Young's modulus, density and longitudinal speed of sound calculated for crystals of three elements

Calculated values of the Young's modulus, density and longitudinal speed of sound are reported for 9 crystals of three elements. All calculations were performed with VASP 6.6.1 at the r2SCAN level.

| crystal | structure | Young's modulus (GPa) | density (g/cm³) | longitudinal speed of sound (km/s) |
|---|---|---|---|---|
| B4AsP3 | P-43m | 369 | 3.61 | 10.286 |
| YAl3N4 | Cmmm | 378 | 4.72 | 9.601 |
| ScWO4 | Cmmm | 243 | 6.94 | 7.040 |
| Al2RhRu | P4/mmm | 326 | 8.12 | 6.968 |
| CoSiGe | P4/nmm | 149 | 6.55 | 5.897 |
| SrGa2P2 | P6_3/mmc | 127 | 4.29 | 5.710 |
| MnBe3Se4 | P-43m | 97 | 4.30 | 5.354 |
| Ga3Sb2As | Imm2 | 93 | 5.46 | 4.479 |
| MgHgTe2 | P-4m2 | 37 | 5.76 | 3.145 |

Among the crystals listed, Al2RhRu exhibits the highest density, at 8.12 g/cm³, while B4AsP3 exhibits the lowest, at 3.61 g/cm³. No clear relation between density and longitudinal speed of sound is apparent in this set.